# Mean nearest-neighbour distance and maximum zone-centre phonon frequency without LO shift of crystals of space group P6_3/mmc

For 13 crystals of space group P6_3/mmc, I ran PBE calculations in the unnamed code and collected the mean nearest-neighbour distance and maximum zone-centre phonon frequency without LO shift in the table below.

```
crystal  mean nearest-neighbour distance (Å)  max. phonon at Γ, no LO shift (cm⁻¹)
Nb2AlC                                 2.359                                 632.2
NiAgO2                                 2.002                                 552.0
Nb2SnC                                 2.403                                 625.3
Rb3As                                  3.569                                  94.4
ScInO3                                 2.102                                 612.2
BaZrS3                                 2.742                                 359.6
Ti2SnC                                 2.350                                 602.6
MgAlAu2                                2.723                                 269.6
SrAuAs                                 2.868                                 150.7
TaInS2                                 2.588                                 382.9
CoAgO2                                 1.980                                 613.5
TaSnS2                                 2.575                                 376.9
MgAu3                                  2.897                                 210.8
```

Nb2AlC has the highest maximum zone-centre phonon frequency without LO shift in the table at 632.2 cm⁻¹, and Rb3As the lowest maximum zone-centre phonon frequency without LO shift at 94.4 cm⁻¹. There is a tendency for the mean nearest-neighbour distance to be smaller where the maximum zone-centre phonon frequency without LO shift is higher. Nb2SnC has a higher maximum zone-centre phonon frequency without LO shift than NiAgO2 (625.3 cm⁻¹ vs. 552.0 cm⁻¹), yet the mean nearest-neighbour distance of Nb2SnC is larger: 2.403 Å vs. 2.002 Å. Nb2AlC and ScInO3 are another exception: Nb2AlC has the higher maximum zone-centre phonon frequency without LO shift (632.2 cm⁻¹ against 612.2 cm⁻¹), yet its mean nearest-neighbour distance is larger, at 2.359 Å compared with 2.102 Å for ScInO3.